Using PET-OMAD-S in UPET, I worked out the maximum shift of a host atom, outward shift of the neighbours and defect formation energy for 10 carbon vacancies in crystals that contain nitrogen, and these calculated values make up the table below.

```
crystal    crystal structure                                                                defect  max. shift of a host atom (Å)  mean outward shift of neighbours (Å)  defect formation energy (eV)
TaNbCN                   R3m                                           C vacancy, cell of 27 atoms                          0.056                                -0.031                         0.839
Nb2CN                   P3m1                                           C vacancy, cell of 35 atoms                          0.613                                 0.001                         0.276
Ti4CN                   Cmmm                                           C vacancy, cell of 23 atoms                          0.028                                 0.016                         2.687
Nb3CN2                 P-6m2                                           C vacancy, cell of 23 atoms                          0.030                                 0.030                         1.772
Zr2Hf2C3N               R-3m                   C vacancy (next to 3 Hf and 3 Zr), cell of 31 atoms                          0.070                                 0.061                         2.064
Ti3NbCN3                 R3m                                           C vacancy, cell of 31 atoms                          0.078                                 0.065                         0.794
Zr2HfCN2                Immm                                           C vacancy, cell of 29 atoms                          0.078                                 0.075                         1.875
Ti2CN                   R-3m                                           C vacancy, cell of 27 atoms                          0.096                                 0.095                         1.211
Hf5C3N2                 R-3m                             C vacancy (site 2 of 2), cell of 29 atoms                          0.097                                 0.097                         1.531
ZrNbCN                P4/mmm  C vacancy, +3.6% biaxial strain in the (001) plane, cell of 31 atoms                          0.179                                 0.130                         0.188
```

The maximum shift of a host atom ranges from 0.028 Å for the C vacancy in Ti4CN up to 0.613 Å for the C vacancy in Nb2CN. There is a general tendency for the maximum shift of a host atom to be smaller where the defect formation energy is higher. One exception concerns the C vacancy in Zr2HfCN2 and the C vacancy in TaNbCN. The defect formation energy is higher for the C vacancy in Zr2HfCN2 (1.875 eV) than for the C vacancy in TaNbCN (0.839 eV), while the maximum shift of a host atom of the C vacancy in Zr2HfCN2, at 0.078 Å, is larger than that of the C vacancy in TaNbCN, at 0.056 Å. All defects considered here are neutral, and the energies refer to exchanging atoms with the pure elements.